## Crystals that contain iron: longitudinal speed of sound, transverse speed of sound and Young's modulus

The table below lists the longitudinal speed of sound, transverse speed of sound and Young's modulus of 8 crystals that contain iron. All values were calculated with EAM in LAMMPS.

| crystal | structure | longitudinal speed of sound (km/s) | transverse speed of sound (km/s) | Young's modulus (GPa) |
|---|---|---|---|---|
| Fe3Ni | Cu3Au type | 6.0 | 3.07 | 221 |
| Fe4Co3Ni | Im-3m | 5.5 | 2.71 | 165 |
| Fe2Ni2Mo | C2/m | 5.2 | 2.61 | 157 |
| TaFe2W | Heusler | 4.8 | 2.37 | 218 |
| Fe2NiPd5 | I4/mmm | 4.9 | 2.29 | 152 |
| FeNiCu5Pt | Amm2 | 4.3 | 2.16 | 138 |
| Fe3Ni2Pt | Cmmm | 4.4 | 1.98 | 124 |
| Fe2Ni2PdPt3 | Pmm2 | 4.3 | 1.93 | 153 |

In most pairs of crystals, the one with the higher transverse speed of sound also has the higher Young's modulus. Compare FeNiCu5Pt with Fe2Ni2PdPt3: although FeNiCu5Pt has the higher transverse speed of sound, 2.16 km/s as opposed to 1.93 km/s, its Young's modulus (138 GPa) is lower than that of Fe2Ni2PdPt3 (153 GPa). The Young's modulus spans from 124 GPa for Fe3Ni2Pt to 221 GPa for Fe3Ni. Splitting the table into the 3 crystals that contain platinum and the rest gives mean Young's modulus values of 138 GPa and 183 GPa.